For this exercise we take 11 point defects in crystals that contain scandium and tabulate their change in volume per atom and distance to the site's neighbours, values that were calculated with PBEsol using Quantum ESPRESSO.

```
crystal   crystal structure                      defect  change in volume (%)  mean distance to neighbours (Å)
Y2Sc3N5                C2/m                      25% Zr                -2.430                             2.25
ScInN2                 R-3m  Ti-doped, cell of 28 atoms                -0.872                             2.17
Y2Sc5N7                R-3m                     14.3% O                -0.687                             2.35
ScBiSO2               P-6m2  Cl-doped, cell of 30 atoms                 0.781                             2.93
ScAlInN3               P3m1  Ga-doped, cell of 24 atoms                 0.815                             2.16
YSc3AlN5               Imm2                       10% C                 0.828                             2.29
Sc5GaN6              P4/mmm  Ca-doped, cell of 48 atoms                 1.098                             2.33
Sc2Ge2O7               C2/m  Se-doped, cell of 33 atoms                 1.719                             2.24
ScZnInO4                R3m  Au-doped, cell of 28 atoms                 2.015                             2.22
Sc3InN4                P2/c                    16.7% Ca                 3.069                             2.34
Sc3In2N5               R-3m                       20% S                10.449                             2.63
```

Sorting the crystals by change in volume per atom leaves the distance to the site's neighbours scattered, so within this table the two are not clearly related. The distance to the site's neighbours is largest for Cl-doped ScBiSO2, at 2.93 Å, and smallest for Ga-doped ScAlInN3, at 2.16 Å.